Calculated mean nearest-neighbour distance, longitudinal speed of sound and transverse speed of sound of crystals of space group Cm

We calculated mean nearest-neighbour distance, longitudinal speed of sound and transverse speed of sound for 13 crystals of space group Cm with MACE-MPA-0. MACE was used for all runs. The results are listed below.

```
crystal       mean nearest-neighbour distance (Å)  longitudinal speed of sound (km/s)  transverse speed of sound (km/s)
GaBi2SbTe6                                 2.9136                               2.143                               1.0
Ta3WSi4Ge4                                 2.6864                               5.653                               3.3
Zr2Hf2SeS7                                 2.5644                               3.773                               2.2
Mg3Cd3Se4S2                                2.5537                               4.062                               2.0
Zn2CdTe2S                                  2.5170                               3.692                               1.9
WMoSb2P2                                   2.4984                               4.713                               2.5
Ni7PdSi8                                   2.2976                               6.412                               3.4
YScAlInN4                                  2.1272                               6.805                               3.7
Sc2AlGa3P3N3                               2.0658                               5.796                               3.0
YAl4Ga3N8                                  1.9317                               7.625                               4.1
SiGe2C3                                    1.7868                               6.885                               3.7
HfSiN2O                                    1.7741                               5.473                               3.2
B3AsPN                                     1.7591                               9.041                               4.9
```

Crystals with a higher longitudinal speed of sound mostly have a smaller mean nearest-neighbour distance. Compare YScAlInN4 with HfSiN2O. The longitudinal speed of sound is 6.805 km/s for YScAlInN4 and 5.473 km/s for HfSiN2O. The mean nearest-neighbour distance is 2.1272 Å for YScAlInN4 and 1.7741 Å for HfSiN2O, so YScAlInN4 has the larger mean nearest-neighbour distance despite its higher longitudinal speed of sound. Another case is Ta3WSi4Ge4 compared with Zn2CdTe2S. Ta3WSi4Ge4 has the higher longitudinal speed of sound of the two, 5.653 km/s, while Zn2CdTe2S has 3.692 km/s. However, the mean nearest-neighbour distance of Ta3WSi4Ge4 is 2.6864 Å, which is larger than the value for Zn2CdTe2S, 2.5170 Å. GaBi2SbTe6 has the largest mean nearest-neighbour distance in the table, at 2.9136 Å. B3AsPN has the smallest, at 1.7591 Å.

Some of these crystals exist only on paper. Calculations like these cannot show whether all of them can be made.